## Calculated lattice parameter a, density and formation energy of crystals of space group P6_222 that contain silicon

The table lists 8 crystals of space group P6_222 that contain silicon. For each, it gives the lattice parameter a, density and formation energy. The values were calculated with r2SCAN in the unnamed plane-wave code.

```
crystal   a (Å)  density (g/cm³)  formation energy (eV/atom)
SiO2     5.0593            2.437                     -3.0112
VSi2     4.5321            4.746                     -0.4655
NbSi2    4.7956            5.668                     -0.5376
MoSi2    4.5842            6.332                     -0.4412
TaVSi4   4.6727            7.027                     -0.4295
TaSi2    4.7792            9.111                     -0.4586
WSi2     4.5797            9.961                     -0.2401
SrPt2Si  6.1580           10.364                     -1.0606
```

The lattice parameter a was largest for SrPt2Si (6.1580 Å) and smallest for VSi2 (4.5321 Å). Lattice parameter a and formation energy tended to move in opposite directions. A larger lattice parameter a usually came with a lower formation energy. Compare TaVSi4 with VSi2. The lattice parameter a of TaVSi4 was 4.6727 Å, that of VSi2 was 4.5321 Å. The formation energy came to -0.4295 eV/atom and -0.4655 eV/atom. So the formation energy of TaVSi4 was higher, against the tendency.